The table below covers 10 crystals that contain chromium. Its columns give the density and formation energy. None of these values was measured. They come from PBEsol calculations in VASP 6.6.1.

```
crystal,density (g/cm³),formation energy (eV/atom)
CrWMo2O12 (P1),4.839,-1.940
ZnCr2O4 (I4_1/amd),5.469,-1.927
ZnCr4CuO8 (I-4m2),5.514,-1.798
LaCrS3 (R-3c),4.972,-1.427
CrWPO (P4/nmm),7.423,-0.725
LiCrPBr (P3m1),4.059,-0.632
TiCrCo2Sb2 (R3m),7.925,-0.321
NbCr4MoC6 (P-6m2),7.213,-0.079
CrFeNiCu (P4mm),8.746,0.132
Mn3Zn4Cr (P4/mmm),7.668,0.173
```

In most cases a higher formation energy goes with a higher density. LiCrPBr and ZnCr2O4 break the pattern. LiCrPBr has the higher formation energy, at -0.632 eV/atom against -1.927 eV/atom. Its density, 4.059 g/cm³, is lower than the 5.469 g/cm³ of ZnCr2O4. The mean formation energy is -1.597 eV/atom for the 4 crystals that contain oxygen. It is -0.359 eV/atom for all the others. The highest formation energy belongs to Mn3Zn4Cr (0.173 eV/atom). The lowest formation energy belongs to CrWMo2O12 (-1.940 eV/atom).